Table of change in volume per atom, distance to the site's neighbours and density of states near the Fermi level for point defects in crystals that contain silicon

Below are change in volume per atom, distance to the site's neighbours and density of states near the Fermi level for 8 point defects in crystals that contain silicon. All numbers come from PBE calculations run in VASP 6.6.1.

```
crystal,crystal structure,defect,change in volume (%),mean distance to neighbours (Å),DOS within 0.4 eV of the Fermi level (states/eV per atom)
Si3GeC2,Cmc2_1,"N-doped, cell of 24 atoms",0.20,1.9417,0.2
Ir2Si3,P-3m1,"Al-doped, cell of 30 atoms",0.18,2.5671,0.2
SiGe4Sn3,P3m1,25% Sb,8.06,2.7588,0.3
TiSi2,Cmcm,12.5% Ge,1.82,2.6185,0.3
HfTiSi4,Amm2,25% Al,2.36,2.7036,0.3
CoSi2,fluorite,"Ni-doped, cell of 24 atoms",0.34,2.3476,0.3
Co2NiSi6,P-3m1,25% Fe,0.27,2.3200,0.3
HfTiSi2,P2_1/m,12.5% Al,1.59,2.6912,0.4
```

In general, change in volume per atom and distance to the site's neighbours go up together here, with a few departures. Not every pair fits. Co2NiSi6 with 25% Fe has 0.27 % for the change in volume per atom and Al-doped Ir2Si3 has 0.18 %, but the distance to the site's neighbours of Co2NiSi6 with 25% Fe (2.3200 Å) is smaller than that of Al-doped Ir2Si3 (2.5671 Å). Of all entries, SiGe4Sn3 with 25% Sb has the largest change in volume per atom (8.06 %) and Al-doped Ir2Si3 the smallest (0.18 %).